We have now calculated the minimum direct gap, effective electron mass, volume per atom and density for 9 crystals of space group Cm that contain selenium, using PBE+D3(BJ) in GPAW, and the results are collected in the table.

| crystal | minimum direct gap (eV) | electron mass (mₑ) | volume per atom (Å³) | density (g/cm³) |
|---|---|---|---|---|
| Ga6TeSe5 | 0.655 | 0.10 | 25.501 | 5.11 |
| Ga3TeSe2 | 0.586 | 0.10 | 26.404 | 5.19 |
| Ga4TeSe3 | 0.562 | 0.11 | 25.948 | 5.15 |
| Ga2In2Se3S | 0.575 | 0.12 | 25.944 | 5.10 |
| Ga4In2Se3S3 | 0.855 | 0.14 | 24.568 | 4.74 |
| Ga5InTe5Se | 0.524 | 0.16 | 29.567 | 5.52 |
| Ga4SeS3 | 1.228 | 0.17 | 22.527 | 4.18 |
| Ga6SeS5 | 1.298 | 0.17 | 22.285 | 4.08 |
| AlInSe3 | 1.272 | 0.37 | 23.881 | 5.27 |

On the whole, the volume per atom follows the density upward, although some crystals may not fit the trend. The trend does not hold for AlInSe3 compared with Ga2In2Se3S. With 5.27 g/cm³ against 5.10 g/cm³, AlInSe3 has the higher density, but its volume per atom of 23.881 Å³ is smaller than that of Ga2In2Se3S, which is 25.944 Å³. To get a density in g/cm³, take the mean atomic mass in u, divide it by the volume per atom in Å³, and multiply the result by 1.6605. For the 4 crystals that contain sulfur, the density comes to 4.53 g/cm³ on average, against 5.25 g/cm³ for the remaining ones.